## Mean nearest-neighbour distance and formation energy of crystals of space group P-42_1m

We list below the mean nearest-neighbour distance and formation energy of 11 crystals of space group P-42_1m. None of these numbers is measured: all come from PBE calculations run in CP2K.

| crystal | mean nearest-neighbour distance (Å) | formation energy (eV/atom) |
|---|---|---|
| ZrHfO4 | 2.09 | -3.4792 |
| HfTiO4 | 1.98 | -3.2866 |
| HfSnO4 | 2.09 | -2.5167 |
| NbVO4 | 1.98 | -2.5050 |
| HfGeO4 | 1.96 | -2.4728 |
| ZrGeO4 | 1.96 | -2.3591 |
| TaMoO4 | 1.99 | -2.2814 |
| WO3 | 1.79 | -2.2419 |
| NbWO4 | 2.00 | -2.2299 |
| TiGeO4 | 1.93 | -2.2165 |
| WSe3 | 2.31 | -0.0230 |

Of all the crystals in the table, WSe3 has the largest mean nearest-neighbour distance, 2.31 Å, and WO3 the smallest, 1.79 Å. In this table, the formation energy and the mean nearest-neighbour distance show no clear relation to each other.